The lattice parameter a and formation energy of crystals of space group Pm-3m

For this report I calculated the lattice parameter a and formation energy of 6 crystals of space group Pm-3m with revPBE, using GPAW 26.7.0, and the results are collected in the table. The mean atomic mass follows from the formula of each crystal and was not obtained from the calculations.

```
crystal  mean atomic mass (u)   a (Å)  formation energy (eV/atom)
MgNi3B                   42.2  3.8910                      -0.264
MgNi3C                   42.5  3.8423                      -0.153
MgNi3Si                  45.7  4.2638                       0.045
Y3GaC                    69.7  4.8856                      -0.536
Y3InC                    78.7  4.9443                      -0.595
Y3PbC                    97.2  4.9405                      -0.620
```

I found the highest formation energy for MgNi3Si, at 0.045 eV/atom, while the lowest belongs to Y3PbC, at -0.620 eV/atom. When I compared the formation energy with the lattice parameter a, a higher formation energy was most of the time linked to a smaller lattice parameter a. For MgNi3Si and MgNi3B, the relation is reversed. The formation energy of MgNi3Si is higher (0.045 eV/atom against -0.264 eV/atom), but its lattice parameter a is larger (4.2638 Å against 3.8910 Å). The 3 crystals that contain nickel have a mean formation energy of -0.124 eV/atom, while the others have a mean of -0.584 eV/atom.